### Computed densities of selected crystals that contain sulfur

We computed the densities of 8 crystals that contain sulfur with PBE+D2 in ABINIT. The values are listed below. The column with the mean atomic mass contains no calculated values. These follow from the formula of each crystal.

```
crystal	structure	mean atomic mass (u)	density (g/cm³)
BeS	wurtzite	20.54	2.4
Li2S	antifluorite	15.31	1.6
CaS	rock salt	36.07	2.6
ZnSnS2	P-6m2	62.05	3.9
Mo2TeSeS2	P3m1	77.10	6.3
Rb2S	antifluorite	67.67	3.0
Li3NbS4	P-43m	30.25	1.9
Li3NbTe2S2	Cmm2	54.13	3.0
```

Among the crystals in the table, Mo2TeSeS2 has the highest density (6.3 g/cm³) and Li2S has the lowest density (1.6 g/cm³). Looking down the table, one sees that the density mostly follows the mean atomic mass: crystals with a higher mean atomic mass usually have a higher density. Rb2S is an exception to this trend: its mean atomic mass is higher than that of ZnSnS2 (67.67 u against 62.05 u), yet its density is lower (3.0 g/cm³ against 3.9 g/cm³). Its heavier atoms would make Rb2S denser, but its volume per atom of 37.896 Å³, against 26.569 Å³ for ZnSnS2, more than offsets this. Density is mean atomic mass divided by volume per atom, which explains the result completely. For the 3 crystals that contain lithium, the mean density comes to 2.2 g/cm³. The other crystals give a mean of 3.6 g/cm³.